### Band gaps of crystals of space group C2/c

Here we give the band gaps for 6 crystals of space group C2/c. These are calculated values, obtained with rev-vdW-DF2 in VASP. All calculations start from structures previously relaxed with PBEsol. Keep in mind that the mean atomic mass is taken from the formula and is not an output of the calculations.

\begin{tabular}{lrr}
\hline
crystal & mean atomic mass (u) & band gap (eV) \\
\hline
TaAlO4 & 45.32 & 3.2 \\
YNbO4 & 40.97 & 3.6 \\
Co4B3 & 38.31 & 0.0 \\
TiO2 & 26.62 & 3.5 \\
SiO2 & 20.03 & 5.7 \\
CO2 & 14.67 & 5.5 \\
\hline
\end{tabular}

Crystals with a larger band gap tend to have a lower mean atomic mass, though not without exceptions. The trend has exceptions. TaAlO4 has a larger band gap than Co4B3 (3.2 eV against 0.0 eV), yet its mean atomic mass, 45.32 u, is higher than that of Co4B3, 38.31 u. At the two ends of the band gap range stand SiO2, at the top with 5.7 eV, and Co4B3, at the bottom with 0.0 eV.